Mean nearest-neighbour distance and formation energy of crystals of space group C2/m that contain oxygen

Here are 11 crystals of space group C2/m that contain oxygen with their mean nearest-neighbour distance and formation energy. The values come from PBEsol calculations run in VASP. No calculation is behind the mean atomic mass. It is read off the formula.

| crystal | mean nearest-neighbour distance (Å) | mean atomic mass (u) | formation energy (eV/atom) |
|---|---|---|---|
| FeCuO2 | 1.86 | 37.8 | -0.9400 |
| Nb2O5 | 1.86 | 38.0 | -2.7591 |
| Y3GaCu4O8 | 1.90 | 44.9 | -2.1243 |
| Mg2Zn2SiSnO8 | 1.90 | 32.4 | -2.1527 |
| Li3InCo2O6 | 1.97 | 29.1 | -1.5993 |
| AlRuBi2O6 | 1.98 | 64.2 | -1.4985 |
| ZrHfTi2O8 | 1.98 | 41.1 | -3.3187 |
| Ca2TiPtO6 | 2.05 | 41.9 | -2.4460 |
| NaAl3Ag2O6 | 2.07 | 34.6 | -2.1326 |
| MgZn2O3 | 2.12 | 33.8 | -1.8665 |
| Fe2SO | 2.17 | 39.9 | -0.5421 |

The formation energy runs from -3.3187 eV/atom for ZrHfTi2O8 up to -0.5421 eV/atom for Fe2SO. I don't see any clear relation between mean nearest-neighbour distance and formation energy in this table. With mean nearest-neighbour distance values of 1.97 Å and 1.98 Å, Li3InCo2O6 and ZrHfTi2O8 are almost level. Their formation energy is not, at -1.5993 eV/atom for Li3InCo2O6 and -3.3187 eV/atom for ZrHfTi2O8.